Table of band gap and mean nearest-neighbour distance: crystals that contain tin

The band gap and mean nearest-neighbour distance below were calculated for 12 crystals that contain tin with PBE, using ABINIT. Mean atomic mass comes from the formula, not from the calculations.

| crystal | structure | band gap (eV) | mean nearest-neighbour distance (Å) | mean atomic mass (u) |
|---|---|---|---|---|
| Si2Sn | antifluorite | 0.000 | 2.843 | 58.29 |
| NaLiSn4O6 | P-3m1 | 0.000 | 2.261 | 50.06 |
| HfPtSn | half-Heusler | 0.000 | 2.824 | 164.09 |
| Pt3Sn | Cu3Au type | 0.000 | 2.871 | 175.99 |
| SiSn7 | P3m1 | 0.000 | 2.780 | 107.38 |
| CaGaSnH | P3m1 | 0.215 | 2.168 | 57.38 |
| GeSn3O8 | Immm | 0.649 | 1.986 | 46.40 |
| GeSnO4 | Pnc2 | 1.068 | 1.908 | 42.56 |
| Cs2SnPbBr6 | P4/mmm | 1.101 | 3.210 | 107.12 |
| SrSnO3 | Imma | 1.588 | 2.168 | 50.87 |
| TiSnPb2O6 | R3m | 2.566 | 2.089 | 67.70 |
| TiSnO4 | Pnc2 | 2.846 | 1.924 | 38.43 |

The largest mean nearest-neighbour distance belongs to Cs2SnPbBr6 (3.210 Å), the smallest to GeSnO4 (1.908 Å). The mean nearest-neighbour distance is mostly larger where the mean atomic mass is higher. Against this tendency, the mean atomic mass of TiSnPb2O6 exceeds that of NaLiSn4O6 (67.70 u against 50.06 u), while its mean nearest-neighbour distance is smaller: 2.089 Å against 2.261 Å. With almost equal mean atomic masses, 58.29 u and 57.38 u, Si2Sn and CaGaSnH still differ clearly in mean nearest-neighbour distance: 2.843 Å against 2.168 Å.